Surface energy and mean nearest-neighbour distance of films that contain tellurium

We calculate the surface energy and mean nearest-neighbour distance of 15 films that contain tellurium. We use PET-MAD-S 1.6 and run the calculations in UPET 0.3.1. The table below shows the results.

| crystal | crystal structure | film | surface energy (J/m²) | mean nearest-neighbour distance (Å) |
|---|---|---|---|---|
| FeTe2(010) | Pnnm | 18.5 Å | 0.82 | 2.52 |
| Ga2SiTe(11-20) | P3m1 | 4.1 Å | 0.53 | 2.42 |
| PdSbTe(001) | P2_13 | 10.0 Å | 0.40 | 2.67 |
| Zn4CdTeSe4(010) | Imm2 | 4.1 Å | 0.33 | 2.42 |
| InCuTe2(11-20) | P3m1 | 6.6 Å | 0.31 | 2.61 |
| Zn4CdTe4S(100) | Imm2 | 4.3 Å | 0.29 | 2.47 |
| Zn2HgTe2Se(100) | Imm2 | 8.6 Å | 0.28 | 2.56 |
| MgHgTeSe(11-20) | P3m1 | 6.7 Å | 0.28 | 2.62 |
| CdHgTeSe(11-20) | R3m | 6.8 Å | 0.27 | 2.68 |
| PbTe(110) | rock salt | 9.3 Å | 0.27 | 3.06 |
| GeSnTeS(010) | Cm | 4.2 Å | 0.24 | 2.51 |
| HgTe(110) | zinc blende | 6.9 Å | 0.21 | 2.80 |
| Pb4TeSe2S(110) | P4mm | 12.3 Å | 0.13 | 2.83 |
| Sn2Sb2Te5(010) | Cm | 12.4 Å | 0.13 | 2.89 |
| K2SiPbTe4(010) | C2/m | 4.2 Å | 0.01 | 2.86 |

Crystals with a higher surface energy mostly have a smaller mean nearest-neighbour distance. An exception is PdSbTe(001) against GeSnTeS(010). Its surface energy is higher (0.40 J/m² against 0.24 J/m²), yet its mean nearest-neighbour distance is larger (2.67 Å against 2.51 Å).